For 12 point defects in crystals that contain tin, we calculated maximum gap near the Fermi level and maximum atomic spin moment with r2SCAN, using the unnamed code. The results are given in the following table. The crystal structures used here had been relaxed beforehand with PBE.

```
crystal     crystal structure                                                              defect  max. gap near the Fermi level (eV)  max. spin moment of an atom (μB)
Na2CoSnO4                C2/m                                          Al-doped, cell of 32 atoms                               0.453                             2.388
SiGe4SnN8                 R3m                          Ge vacancy (4-fold site), cell of 27 atoms                               0.503                             0.637
SnPN3                    Amm2                                         P vacancy, cell of 29 atoms                               0.590                             1.048
GeSnO4                 P2_1/c                                        Sn vacancy, cell of 35 atoms                               0.840                             0.668
SnSe2                   I-42d                                          As-doped, cell of 30 atoms                               0.965                             0.437
Zn2GeSnN4                  Pc                           N vacancy (site 4 of 4), cell of 31 atoms                               1.268                             0.092
Si3Ge2SnN8                 Pm                          Ge vacancy (site 2 of 2), cell of 27 atoms                               1.376                             0.635
TiSn3O8                  C222                                    F interstitial, cell of 37 atoms                               1.560                             0.658
SnSiO4                 C222_1                                           F-doped, cell of 24 atoms                               1.638                             0.115
HfZn2SnO6                  R3                                          Ag-doped, cell of 40 atoms                               2.172                             0.388
Ba2TiSnO6                Amm2                                        Ba vacancy, cell of 29 atoms                               2.311                             0.185
CdSnF6                    R-3  Sb-doped, +3% biaxial strain in the (0001) plane, cell of 32 atoms                               3.378                             0.163
```

At the upper end of the maximum atomic spin moment column stands Al-doped Na2CoSnO4 with 2.388 μB. At the lower end stands the N vacancy in Zn2GeSnN4 with 0.092 μB. The maximum atomic spin moment and the maximum gap near the Fermi level tend to move in opposite directions: a larger maximum atomic spin moment usually comes with a smaller maximum gap near the Fermi level. An exception is found in Ag-doped HfZn2SnO6 and the N vacancy in Zn2GeSnN4. The maximum atomic spin moment is 0.388 μB for Ag-doped HfZn2SnO6 and 0.092 μB for the N vacancy in Zn2GeSnN4, so Ag-doped HfZn2SnO6 has the larger maximum atomic spin moment, while its maximum gap near the Fermi level, 2.172 eV, is larger than that of the N vacancy in Zn2GeSnN4, 1.268 eV.